Crystals of space group P4/mmm that contain cobalt: c-axis Drude plasma energy, elastic constant C33, Debye temperature and c-axis product of resistivity and mean free path

Here are 8 crystals of space group P4/mmm that contain cobalt, each with its c-axis Drude plasma energy, elastic constant C33, Debye temperature and c-axis product of resistivity and mean free path as calculated by PBE. The calculations were run in VASP 6.6.1.

| crystal | c-axis Drude plasma energy (eV) | C33 (GPa) | elastic Debye temperature (K) | c-axis product of resistivity and mean free path (×10⁻¹⁶ Ω m²) |
|---|---|---|---|---|
| AlCo2Ir | 3.932 | 252 | 404.9 | 13.9 |
| TaCo2Ru | 5.522 | 369 | 445.8 | 5.8 |
| Al2CoCu | 5.779 | 165 | 491.7 | 11.1 |
| TiTaCo2 | 3.371 | 308 | 364.5 | 16.4 |
| TaAlCo2 | 5.421 | 299 | 416.1 | 8.5 |
| NbAlCo2 | 5.211 | 292 | 490.5 | 8.6 |
| CoPt | 6.355 | 306 | 368.0 | 7.2 |
| AlCo2Mo | 4.225 | 323 | 571.5 | 14.6 |

Of all the crystals in the table, AlCo2Mo has the highest Debye temperature, at 571.5 K, and TiTaCo2 has the lowest, at 364.5 K. In this table, the c-axis Drude plasma energy and the Debye temperature show no clear relation to each other. On average, the Debye temperature is 474.9 K for the 5 crystals that contain aluminium and 392.8 K for the remaining ones.